Calculated mean nearest-neighbour distance and net spin moment per atom for crystals of space group P4/nmm

The 17 crystals of space group P4/nmm in the table come with their mean nearest-neighbour distance and net spin moment per atom. These are PBEsol results from VASP 6.6.1. The mean atomic mass follows directly from each formula.

```
crystal     mean nearest-neighbour distance (Å)  mean atomic mass (u)  net moment per atom (μB)
CrFe                                      2.419                    54                       0.9
ZnAlFe2Co4                                2.416                    55                       1.2
AlFe2Co4Ge                                2.430                    56                       1.3
CsRbMnHgF6                                2.196                    59                       0.3
VMnAs                                     2.457                    60                       0.7
MnFeAs                                    2.361                    62                       0.0
MnAlSn                                    2.623                    67                       0.7
VNiPd                                     2.453                    72                       0.3
CeRuPO                                    2.313                    72                       0.1
LaCrSi                                    2.663                    73                       0.8
MnInNiCu                                  2.588                    73                       1.0
ErS2                                      2.705                    77                       0.9
CsMnAs                                    2.812                    88                       0.0
SrMnIn2                                   2.945                    93                       0.0
SmRuSi                                    2.616                    93                       2.0
LaFeBiO                                   2.517                   105                       0.6
VAu                                       2.640                   124                       0.2
```

Of all entries, SrMnIn2 has the largest mean nearest-neighbour distance, 2.945 Å. CsRbMnHgF6 has the smallest one, 2.196 Å. Crystals with a larger mean nearest-neighbour distance mostly have a higher mean atomic mass as well. The tendency does not hold for LaCrSi compared with LaFeBiO. LaCrSi has the larger mean nearest-neighbour distance, 2.663 Å against 2.517 Å. Its mean atomic mass of 73 u is still lower than the 105 u of LaFeBiO. LaCrSi and VAu have nearly the same mean nearest-neighbour distance, 2.663 Å and 2.640 Å. Their mean atomic mass differs clearly: 73 u against 124 u.

These results say nothing about whether each crystal can actually be made. Some are known only from calculations.